This record gives calculated formation energy and lattice parameter b for 12 crystals of space group P2_1/m that contain silicon. The calculations were run in UPET 0.3.1 with PET-MAD-S 1.6. The mean atomic mass column was taken from the formula, not from the calculations.

| crystal | formation energy (eV/atom) | b (Å) | mean atomic mass (u) |
|---|---|---|---|
| SiSn2Pb | 0.188 | 4.469 | 118.18 |
| SiGe2Sb4 | 0.349 | 4.246 | 94.34 |
| Si2GeSb4 | 0.384 | 4.214 | 87.98 |
| Si4Ge3Sn | 0.058 | 4.004 | 56.12 |
| Si5Ge | 0.001 | 3.876 | 35.51 |
| SiGe2P4 | 0.188 | 3.753 | 42.46 |
| Si2GeP4 | 0.115 | 3.707 | 36.10 |
| HfTiSi2 | −0.813 | 3.643 | 70.63 |
| HfTiSi4 | −0.536 | 3.593 | 56.45 |
| TiMoSi4 | −0.364 | 3.575 | 42.69 |
| HfSiGeN4 | −1.001 | 3.114 | 47.89 |
| Ge2SiN4 | −0.558 | 3.014 | 32.77 |

A higher formation energy mostly went together with a larger lattice parameter b. Si2GeSb4 and SiSn2Pb went against this trend. Si2GeSb4 had the higher formation energy of the two (0.384 eV/atom against 0.188 eV/atom), yet its lattice parameter b was smaller: 4.214 Å against 4.469 Å. The tendency also failed for SiGe2P4 compared with Si4Ge3Sn. The formation energy was higher for SiGe2P4, at 0.188 eV/atom against 0.058 eV/atom for Si4Ge3Sn, and yet the lattice parameter b of SiGe2P4, at 3.753 Å, was smaller than the 4.004 Å of Si4Ge3Sn. The upper end of the lattice parameter b range was 4.469 Å, for SiSn2Pb. The lower end was 3.014 Å, for Ge2SiN4. The mean lattice parameter b was 3.450 Å among the 3 crystals that contain hafnium and 3.873 Å among the rest.